We calculated densities for 9 crystals of two elements with BLYP+D3(BJ), using GPAW. The table gives the results. The mean atomic mass column follows directly from each formula and was not calculated.

| crystal | structure | mean atomic mass (u) | density (g/cm³) |
|---|---|---|---|
| MgO | rock salt | 20 | 3.70 |
| TiC | WC type | 30 | 4.75 |
| TiNi | CsCl type | 53 | 6.91 |
| MoS2 | P-3m1 | 53 | 5.25 |
| ZrS | rock salt | 62 | 5.93 |
| CdO | rock salt | 64 | 8.01 |
| TaS2 | P6_3/mmc | 82 | 7.49 |
| CuI | zinc blende | 95 | 5.87 |
| MoTe2 | P6_3/mmc | 117 | 8.05 |

Where the mean atomic mass is higher, the density is mostly higher as well. One exception is CuI compared with TiNi: its mean atomic mass is higher (95 u against 53 u), but its density is lower (5.87 g/cm³ against 6.91 g/cm³). The lower density of CuI despite its heavier atoms follows from its volume per atom, 26.9 Å³ compared with 12.8 Å³ for TiNi. Of the crystals listed, MoTe2 has the highest density (8.05 g/cm³) and MgO the lowest density (3.70 g/cm³).